# Crystals that contain niobium: calculated density of states near the Fermi level and formation energy

Below are 11 crystals that contain niobium. Their density of states near the Fermi level and formation energy come from r2SCAN calculations carried out in GPAW 26.7.0. The formula alone fixes the mean atomic mass, so this column is not a calculated result.

| crystal | DOS within 0.2 eV of the Fermi level (states/eV per atom) | mean atomic mass (u) | formation energy (eV/atom) |
|---|---|---|---|
| NbPtIrW5 (Pmm2) | 0.95 | 175 | -0.06 |
| Ta3NbMo4 (P4/mmm) | 0.66 | 127 | -0.18 |
| TaNb2Ru2W (P4mm) | 0.80 | 125 | -0.25 |
| Nb6GaPt (Pm-3) | 1.42 | 103 | -0.35 |
| Nb3Mo4 (C2/m) | 0.50 | 95 | -0.12 |
| TaNb4C5 (P-6m2) | 0.78 | 61 | -0.27 |
| HfTiNbN3 (P3m1) | 0.37 | 60 | -1.64 |
| TiNbWC3 (P3m1) | 0.36 | 60 | -0.56 |
| TiTaNbC3 (P3m1) | 0.31 | 60 | -0.85 |
| Ti9Nb (P-6m2) | 1.08 | 52 | 0.03 |
| TiNbN2 (I4_1/amd) | 0.44 | 42 | -1.53 |

The formation energy ranges from -1.64 eV/atom for HfTiNbN3 to 0.03 eV/atom for Ti9Nb. Comparing any two crystals, the one with the higher density of states near the Fermi level usually has the higher formation energy too.

Nb6GaPt and Nb3Mo4 go against this tendency: Nb6GaPt has the higher density of states near the Fermi level (1.42 states/eV per atom against 0.50 states/eV per atom), yet its formation energy, -0.35 eV/atom, is lower than that of Nb3Mo4, -0.12 eV/atom. Averaged over the 5 crystals that contain titanium, the formation energy is -0.91 eV/atom. For the remaining crystals the mean is -0.20 eV/atom. These results say nothing about whether each crystal can be made. Several exist only as calculated structures.